For 10 crystals of space group Fm-3m I ran r2SCAN calculations in the unnamed code. The table shows the resulting band gap and volume per atom.

| crystal | band gap (eV) | volume per atom (Å³) |
|---|---|---|
| SrCaZr2O6 | 3.898 | 14.09 |
| ZrTiPb2O6 | 2.752 | 13.22 |
| CaSnF6 | 6.669 | 18.70 |
| MnFeCo6 | 0.000 | 11.31 |
| Ca2ScTaO6 | 3.735 | 12.82 |
| Na3Bi | 0.246 | 27.50 |
| Ni7Cu | 0.000 | 10.61 |
| CuPt7 | 0.000 | 14.87 |
| Ba2ScTaO6 | 3.628 | 13.97 |
| Cs2AlCuCl6 | 1.158 | 24.82 |

Taking only the 3 crystals that contain calcium, the average band gap is 4.767 eV. The remaining crystals average 1.112 eV. In this set, the band gap and the volume per atom don't seem to be connected in any obvious way.